# Young's modulus, elastic constant C13, transverse speed of sound and elastic constant C33 of crystals that contain nickel

The table below lists the Young's modulus, elastic constant C13, transverse speed of sound and elastic constant C33 of 9 crystals that contain nickel, all calculated with MACE-MPA-0 in MACE 0.3.16.

| crystal | Young's modulus (GPa) | C13 (GPa) | transverse speed of sound (km/s) | C33 (GPa) |
|---|---|---|---|---|
| CoNiB2 (P4/mmm) | 355.7 | 281.4 | 4.201 | 536.58 |
| Ni2Ir3RuSi3 (P3m1) | 103.7 | 159.1 | 1.809 | 205.67 |
| Ni2Rh7 (P-31m) | 322.8 | 154.2 | 3.316 | 458.33 |
| Fe2Co2Ni7Cu (P-4m2) | 247.9 | 153.6 | 3.327 | 281.18 |
| CoNiMoSi6 (I4mm) | 161.4 | 152.2 | 3.447 | 243.90 |
| CoNi6Sn (P4/mmm) | 224.6 | 151.8 | 3.058 | 249.29 |
| CoNi2Ru2Si10 (R3m) | 71.6 | 142.4 | 2.197 | 243.31 |
| Co2NiRuSi8 (R3m) | 113.2 | 138.5 | 2.823 | 260.96 |
| NiPd (NiAs type) | 187.0 | 108.9 | 2.632 | 316.85 |

There is a clear tendency here: where the transverse speed of sound is higher, the Young's modulus is usually higher too. Compare CoNiMoSi6 and Ni2Rh7. CoNiMoSi6 has the higher transverse speed of sound, 3.447 km/s against 3.316 km/s. But its Young's modulus, 161.4 GPa, is lower than the 322.8 GPa of Ni2Rh7. The 3 crystals that contain ruthenium have a mean transverse speed of sound of 2.276 km/s. For the others, the mean is 3.330 km/s.